For 10 crystals of space group I-4, the following table gives the minimum direct gaps as calculated with LDA in SIESTA. All calculations start from crystal structures relaxed with PBE. Unlike the other columns, the mean atomic mass needs no calculation: it comes straight from the formula.

| crystal | mean atomic mass (u) | minimum direct gap (eV) |
|---|---|---|
| Mg4NbAlO8 | 25 | 3.4 |
| Al2GaInN4 | 37 | 2.1 |
| ScZr2TaO8 | 45 | 3.7 |
| ScHf2TaO8 | 59 | 3.8 |
| AlGaAu2S4 | 77 | 0.4 |
| Si5GeN8 | 23 | 3.6 |
| ZrHfGe2O8 | 45 | 3.8 |
| ScTaSi2O8 | 34 | 3.4 |
| Al5AsP4 | 33 | 1.9 |
| SrCaTiSnO6 | 39 | 2.7 |

For these crystals, the mean atomic mass and the minimum direct gap appear to vary independently of each other. If we split the table, the 4 crystals that contain aluminium come to a mean minimum direct gap of 1.9 eV, against 3.5 eV for all others.